Calculated Fermi velocity, formation energy and density for crystals that contain silicon

What follows are calculated Fermi velocity, formation energy and density for 6 crystals that contain silicon. I did the calculations in GPAW 26.7.0 at the r2SCAN level.

```
crystal,structure,mean Fermi velocity (×10⁵ m/s),formation energy (eV/atom),density (g/cm³)
TaMoSiC,R3m,3.896,-0.2218,9.73
TaMoSi2,R-3m,3.902,0.1276,8.51
Cd2Si,antifluorite,9.239,0.2076,6.37
HfSi2,fluorite,5.387,0.2886,6.38
TiMoSi,half-Heusler,2.237,0.3209,5.40
GaSi,rock salt,14.074,0.3929,4.56
```

I get the highest formation energy for GaSi (0.3929 eV/atom) and the lowest formation energy for TaMoSiC (-0.2218 eV/atom). Where the density is higher, the formation energy is mostly lower. One case that goes against this is HfSi2 and Cd2Si: HfSi2 has the higher density of the two (6.38 g/cm³ against 6.37 g/cm³), yet its formation energy of 0.2886 eV/atom is higher than the 0.2076 eV/atom of Cd2Si.